Here 20 films with (11-20) faces are compared by their ionisation energy and band gap, each value calculated with WC as implemented in GPAW 26.7.0. These values were computed on structures relaxed beforehand with PBEsol.

| crystal | crystal structure | film | ionisation energy (eV) | band gap (eV) |
|---|---|---|---|---|
| GaBSbAs(11-20) | R3m | 7.7 Å | 4.88 | 0.6 |
| Al2SbP(11-20) | R3m | 10.3 Å | 4.86 | 0.4 |
| KBrO3(11-20) | R3m | 11.8 Å | 6.52 | 4.0 |
| AlP(11-20) | wurtzite | 11.6 Å | 5.78 | 1.7 |
| AlGaO3(11-20) | R3c | 7.3 Å | 7.10 | 2.3 |
| Al2GaP3(11-20) | P3m1 | 7.7 Å | 5.65 | 1.3 |
| BaCaS2(11-20) | R-3m | 6.3 Å | 3.67 | 1.4 |
| ZnSe(11-20) | wurtzite | 8.0 Å | 5.87 | 2.2 |
| NaBiS2(11-20) | R-3m | 8.0 Å | 4.77 | 1.8 |
| Cd2AsCl(11-20) | P3m1 | 4.4 Å | 5.58 | 1.8 |
| MgZnSe2(11-20) | R3m | 8.2 Å | 6.01 | 2.3 |
| SnPbTe2(11-20) | R-3m | 4.5 Å | 4.46 | 0.9 |
| MgZnO2(11-20) | P3m1 | 9.8 Å | 5.76 | 2.1 |
| In2AsN(11-20) | R3m | 3.9 Å | 5.13 | 1.5 |
| Li3AgPCl(11-20) | R3m | 7.1 Å | 4.41 | 1.8 |
| BiSb(11-20) | R3m | 6.7 Å | 4.53 | 0.2 |
| LiGaO2(11-20) | R-3m | 8.7 Å | 6.00 | 2.6 |
| AlBPN(11-20) | R3m | 4.7 Å | 5.15 | 0.4 |
| BaPbH6(11-20) | R-3m | 3.6 Å | 4.39 | 0.9 |
| MgZnTe2(11-20) | P3m1 | 6.6 Å | 5.62 | 2.3 |

At the top of the range stands AlGaO3(11-20), with an ionisation energy of 7.10 eV. At the bottom stands BaCaS2(11-20), with 3.67 eV. As a rule, though not without exceptions, a larger band gap goes together with a higher ionisation energy in this table.

Compare Li3AgPCl(11-20) with AlBPN(11-20). With 1.8 eV against 0.4 eV, Li3AgPCl(11-20) has the larger band gap, and still its ionisation energy is lower: 4.41 eV against 5.15 eV. Averaged over the 4 crystals that contain oxygen, the ionisation energy comes to 6.34 eV, compared with 5.05 eV for the rest.